## Formation energy and maximum atomic spin moment of crystals of space group C2/c

This table collects calculated values for 8 crystals of space group C2/c. The properties shown are formation energy and maximum atomic spin moment, and every value comes from PBE+U calculations in VASP 6.6.1.

```json
[
  {"crystal": "MnAl4O7", "formation energy (eV/atom)": -3.198, "max. spin moment of an atom (μB)": 4.64},
  {"crystal": "SrInFeF7", "formation energy (eV/atom)": -3.143, "max. spin moment of an atom (μB)": 3.77},
  {"crystal": "Ta2MnZn2O8", "formation energy (eV/atom)": -2.683, "max. spin moment of an atom (μB)": 4.62},
  {"crystal": "Na3CrP2O8", "formation energy (eV/atom)": -2.612, "max. spin moment of an atom (μB)": 2.92},
  {"crystal": "LiCrW2O8", "formation energy (eV/atom)": -2.290, "max. spin moment of an atom (μB)": 2.91},
  {"crystal": "Nb2CrCu2O8", "formation energy (eV/atom)": -2.247, "max. spin moment of an atom (μB)": 2.94},
  {"crystal": "CsRb3Co2O5", "formation energy (eV/atom)": -1.517, "max. spin moment of an atom (μB)": 2.88},
  {"crystal": "CoNiCu2O4", "formation energy (eV/atom)": -1.033, "max. spin moment of an atom (μB)": 2.61}
]
```

In this table, a larger maximum atomic spin moment mostly comes with a lower formation energy. We should read this as a tendency, since not every pair of crystals follows it. Ta2MnZn2O8 does not follow this pattern. Its maximum atomic spin moment of 4.62 μB is larger than the 3.77 μB of SrInFeF7, yet its formation energy, -2.683 eV/atom, is higher than that of SrInFeF7 (-3.143 eV/atom). Looking only at the maximum atomic spin moment, we could hardly tell Na3CrP2O8 (2.92 μB) from CsRb3Co2O5 (2.88 μB). Their formation energy, however, is clearly different, with -2.612 eV/atom for Na3CrP2O8 and -1.517 eV/atom for CsRb3Co2O5.